For 8 films that contain platinum, the electron affinity, band gap and ionisation energy were calculated with HSE06@PBE, using GPAW, and are collected in the table that follows. It should be mentioned that the crystal structures had been relaxed with PBE before these values were calculated.

```
crystal          crystal structure                   film  electron affinity (eV)  band gap (eV)  ionisation energy (eV)
K2PtF6(10-10)                P-3m1                 20.4 Å                   2.792          4.603                   7.395
Cs2PtBr4F2(110)                  –  8 Å, F at the surface                   3.899          2.935                   6.833
K2PtBr6(111)                 Fm-3m                  6.1 Å                   4.530          2.610                   7.140
K2PtCl6(111)                 Fm-3m                 17.3 Å                   4.546          3.281                   7.827
Cs2PtI2Br4(110)                  –  8 Å, I at the surface                   4.560          1.806                   6.367
PtSiS(001)                   P2_13                  5.8 Å                   4.570          1.494                   6.064
PtSnSe4(110)                  Imma                 10.9 Å                   5.123          0.911                   6.034
PdPtS2(100)                      –  9 Å, S at the surface                   5.240          0.984                   6.224
```

A larger electron affinity is generally accompanied by a smaller band gap in this table. The tendency does not hold in every case. Compare K2PtCl6(111) and Cs2PtBr4F2(110): the former has the larger electron affinity (4.546 eV against 3.899 eV), but its band gap is larger (3.281 eV against 2.935 eV). The electron affinity ranges from 2.792 eV for K2PtF6(10-10) to 5.240 eV for PdPtS2(100). Averaged over the 3 crystals that contain potassium, the electron affinity is 3.956 eV. For the remaining crystals the mean is 4.678 eV. For K2PtCl6(111) and PtSiS(001), the electron affinities are nearly equal (4.546 eV, 4.570 eV), whereas the band gaps, 3.281 eV and 1.494 eV, differ markedly.